**Films with (10-10) faces: surface energy, minimum direct gap and mean nearest-neighbour distance**

Here are 8 films with (10-10) faces with their surface energy, minimum direct gap and mean nearest-neighbour distance. Every value comes from an HSE06 calculation in the unnamed plane-wave code.

```json
[
  {"crystal": "AlCuO2(10-10)", "crystal structure": "P6_3/mmc", "film": "9.9 Å", "surface energy (J/m²)": 1.0, "minimum direct gap (eV)": 3.67, "mean nearest-neighbour distance (Å)": 1.8514},
  {"crystal": "CsIBr2(10-10)", "crystal structure": "R-3m", "film": "7.4 Å", "surface energy (J/m²)": 0.1, "minimum direct gap (eV)": 2.97, "mean nearest-neighbour distance (Å)": 2.9402},
  {"crystal": "AlAgO2(10-10)", "crystal structure": "P6_3/mmc", "film": "7.5 Å", "surface energy (J/m²)": 0.8, "minimum direct gap (eV)": 3.63, "mean nearest-neighbour distance (Å)": 1.9284},
  {"crystal": "ZrGe2O6(10-10)", "crystal structure": "P-31m", "film": "12.7 Å", "surface energy (J/m²)": 1.6, "minimum direct gap (eV)": 4.70, "mean nearest-neighbour distance (Å)": 1.8563},
  {"crystal": "In2S3(10-10)", "crystal structure": "R-3c", "film": "5.7 Å", "surface energy (J/m²)": 0.2, "minimum direct gap (eV)": 2.97, "mean nearest-neighbour distance (Å)": 2.4196},
  {"crystal": "K2Ge2Pb2O7(10-10)", "crystal structure": "P-3", "film": "15.0 Å", "surface energy (J/m²)": 0.6, "minimum direct gap (eV)": 3.81, "mean nearest-neighbour distance (Å)": 1.9625},
  {"crystal": "SrNiO3(10-10)", "crystal structure": "P6_3mc", "film": "4.6 Å", "surface energy (J/m²)": 0.7, "minimum direct gap (eV)": 3.35, "mean nearest-neighbour distance (Å)": 1.9822},
  {"crystal": "Mg3N2(10-10)", "crystal structure": "P6_3/mmc", "film": "6.0 Å", "surface energy (J/m²)": 1.3, "minimum direct gap (eV)": 1.37, "mean nearest-neighbour distance (Å)": 2.0259}
]
```

The minimum direct gap spans from Mg3N2(10-10), at 1.37 eV, to ZrGe2O6(10-10), at 4.70 eV. As the mean nearest-neighbour distance goes up, the minimum direct gap mostly goes down. The trend fails for CsIBr2(10-10) and Mg3N2(10-10). CsIBr2(10-10) leads in mean nearest-neighbour distance, 2.9402 Å to 2.0259 Å, and yet its minimum direct gap of 2.97 eV is larger than the 1.37 eV of Mg3N2(10-10).